Computed values of band gap, density and formation energy, crystals that contain aluminium

For 11 crystals that contain aluminium, we calculated the band gap, density and formation energy with PBE+D4, using CP2K. The results are collected in the following table.

| crystal | band gap (eV) | density (g/cm³) | formation energy (eV/atom) |
|---|---|---|---|
| AlGa2In3Sb6 (P31m) | 0.000 | 5.351 | -0.03 |
| AlInSbN (P3m1) | 0.000 | 5.324 | -0.02 |
| AlGa2In3As6 (P31m) | 0.000 | 5.160 | -0.21 |
| AlGa7As7P (Cm) | 0.619 | 4.916 | -0.33 |
| AlGaTeSe (P3m1) | 0.505 | 4.613 | -0.48 |
| Al3Ga2InAs6 (Cm) | 0.762 | 4.554 | -0.33 |
| AlGa2As2P (Imm2) | 1.111 | 4.366 | -0.39 |
| Al3GaSb2As2 (Amm2) | 0.499 | 4.358 | -0.22 |
| AlGa2In3P6 (P31m) | 0.953 | 4.210 | -0.31 |
| Al2SbP (P-4m2) | 0.626 | 3.518 | -0.28 |
| Li2AlGaO4 (Pc) | 4.016 | 3.454 | -2.43 |

Crystals with a higher formation energy mostly have a smaller band gap. This does not hold for AlGa2In3P6 and AlGaTeSe. The formation energy of AlGa2In3P6 is higher (-0.31 eV/atom against -0.48 eV/atom), but its band gap of 0.953 eV is larger than the 0.505 eV of AlGaTeSe. Each step down the group in AlGa2In3P6 -0.31 eV/atom, AlGa2In3As6 -0.21 eV/atom, AlGa2In3Sb6 -0.03 eV/atom gives a larger value of the formation energy. Whether all of these crystals can be made is not something these calculations answer. A few of them are known only on paper.